The table below lists the minimum optical phonon frequency, formation energy and maximum zone-centre phonon frequency without LO shift of 8 crystals of three elements, calculated with r2SCAN in the unnamed plane-wave code.

| crystal | min. optical phonon at Γ (cm⁻¹) | formation energy (eV/atom) | max. phonon at Γ, no LO shift (cm⁻¹) |
|---|---|---|---|
| AlNi4Ge3 (Im-3m) | 19.7 | −0.14 | 290 |
| Al2In3Sb5 (I-4m2) | 37.5 | −0.24 | 318 |
| CdPbSe2 (P4/mmm) | 20.7 | −0.61 | 118 |
| AlPt2O4 (spinel) | −432.9 | −0.80 | 628 |
| Al5CuSe8 (F-43m) | 88.4 | −0.91 | 391 |
| Lu3ScS4 (Pm-3m) | 71.5 | −2.11 | 312 |
| ZrTi3O8 (P2) | 122.3 | −3.41 | 809 |
| K2SiF6 (Fm-3m) | 68.8 | −3.42 | 733 |

The formation energy ranges from −3.42 eV/atom for K2SiF6 to −0.14 eV/atom for AlNi4Ge3. In most cases, the crystal with the higher formation energy has the lower maximum zone-centre phonon frequency without LO shift. Compare AlPt2O4 and Lu3ScS4: AlPt2O4 has a higher formation energy, −0.80 eV/atom against −2.11 eV/atom, and still its maximum zone-centre phonon frequency without LO shift of 628 cm⁻¹ is higher than the 312 cm⁻¹ of Lu3ScS4. Averaged over the 4 crystals that contain aluminium, the formation energy is −0.52 eV/atom. For the rest it is −2.39 eV/atom. Newcomers sometimes read a negative entry in the phonon frequency table as an error. It is not. A negative value stands for an imaginary frequency, and that tells us the structure is not stable as given.